**Distance to the site's neighbours and change in volume per atom across point defects in crystals that contain silicon**

Below are PET-OMat-S values of distance to the site's neighbours and change in volume per atom for 16 point defects in crystals that contain silicon, obtained with UPET.

```
crystal,crystal structure,defect,mean distance to neighbours (Å),change in volume (%)
Si3C,P-4m2,"P-doped, cell of 32 atoms",1.964,-0.16
Si3GeC2,P3m1,"Sb-doped, cell of 24 atoms",2.209,3.37
WSiC2,P3m1,"N-doped, −0.5% biaxial strain in the (0001) plane, cell of 32 atoms",1.924,0.09
Si11Ge3,R3m,"Ga-doped, cell of 42 atoms",2.414,0.56
ZnCu2SiSe4,Pmn2_1,"Sb-doped, cell of 32 atoms",2.695,3.13
Si3N4,I-43d,16.7% Sb,2.057,11.52
SiC,I-4m2,"12.5% B, +0.5% biaxial strain in the (001) plane",1.947,1.62
SiGeO4,Cmmm,"Ag-doped, cell of 24 atoms",2.031,6.25
CoNi2Si6,P-3m1,"Al-doped, cell of 36 atoms",2.560,0.56
Si7Ge,Pm,7.14% P,2.372,-1.25
Si5GeN8,Pm,20% Al,1.830,3.59
SiSn,R-3m,12.5% Al,2.579,-3.28
CoNi2RuSi8,P4/mmm,"Al-doped, cell of 24 atoms",2.583,3.48
FeNiSi4,R-3m,"Cr-doped, cell of 24 atoms",2.424,1.14
WSi2,I4/mmm,"25% Ga, −0.5% biaxial strain in the (001) plane",2.656,2.89
TaSiC2,P6_3mc,"In-doped, cell of 32 atoms",2.199,3.12
```

No clear trend links the distance to the site's neighbours to the change in volume per atom for these crystals.